# Shear modulus and Debye temperature of crystals of three elements

We calculate the shear modulus and Debye temperature of 11 crystals of three elements with PET-OMat-S in UPET, and the following table reports the results. We derive the mean atomic mass from the formula alone, not from the calculations.

| crystal | shear modulus (GPa) | elastic Debye temperature (K) | mean atomic mass (u) |
|---|---|---|---|
| LiFeS2 (C2/m) | 33 | 409.60 | 31.7 |
| Al2CoCu (Cmme) | 75 | 511.97 | 44.1 |
| Al6Cu2Pt (P-3m1) | 40 | 355.96 | 53.8 |
| Ga4InP5 (R3m) | 44 | 382.65 | 54.9 |
| Hf2GeN4 (Pm) | 37 | 301.38 | 69.4 |
| Mg3PbSe4 (Pm-3m) | 34 | 295.86 | 74.5 |
| FePtSi2 (P2_1) | 58 | 346.00 | 76.8 |
| TiCoAg2 (P4mm) | 35 | 271.73 | 80.6 |
| Cd4TeS3 (Pmm2) | 16 | 198.80 | 84.2 |
| Co2AgIr (P4/mmm) | 69 | 324.68 | 104.5 |
| Zr3TiRe8 (P3m1) | 62 | 269.49 | 150.9 |

A higher Debye temperature tends to go with a lower mean atomic mass in this table. One exception concerns FePtSi2 and Hf2GeN4: FePtSi2 has the higher Debye temperature, 346.00 K compared with 301.38 K, but its mean atomic mass, 76.8 u, is higher than the 69.4 u of Hf2GeN4. Another exception involves Co2AgIr and Mg3PbSe4. Although Co2AgIr has the higher Debye temperature of the two, 324.68 K compared with 295.86 K, its mean atomic mass (104.5 u) is higher than that of Mg3PbSe4 (74.5 u).